# Results for point defects in crystals that contain carbon: density of states near the Fermi level and substitution energy

The table lists density of states near the Fermi level and substitution energy for 10 point defects in crystals that contain carbon. We compute all values with PBEsol in CP2K 2026.2.

| crystal | crystal structure | defect | DOS within 0.4 eV of the Fermi level (states/eV per atom) | substitution energy (eV) |
|---|---|---|---|---|
| Si3Ge2C | P3m1 | B-doped, +2.25% biaxial strain in the (0001) plane, cell of 24 atoms | 0.13 | -1.402 |
| ZrTaC2 | P-3m1 | Hf-doped, cell of 36 atoms | 0.24 | -0.378 |
| TaSiC2 | P6_3mc | P-doped, cell of 32 atoms | 0.33 | -0.044 |
| Ti3W3C5 | Cm | Hf-doped, cell of 33 atoms | 0.35 | 0.031 |
| Si3GeC2 | Pmm2 | B-doped, cell of 24 atoms | 0.11 | 0.191 |
| Si5C | I-4m2 | Ge-doped, cell of 54 atoms | 0.09 | 0.229 |
| Hf2HC | R-3m | P-doped, cell of 28 atoms | 0.43 | 0.600 |
| Ti2CN | P4/mmm | P-doped, cell of 32 atoms | 0.33 | 1.845 |
| TaSi3C4 | P3m1 | Mo-doped, cell of 32 atoms | 0.32 | 2.272 |
| ScTaC2 | R-3m | Pb-doped, cell of 28 atoms | 0.23 | 8.685 |

The density of states near the Fermi level spans from 0.09 states/eV per atom for Ge-doped Si5C to 0.43 states/eV per atom for P-doped Hf2HC. In this table the substitution energy and the density of states near the Fermi level show no clear relation.

The defects are neutral, and their energies refer to atoms exchanged with the pure elements.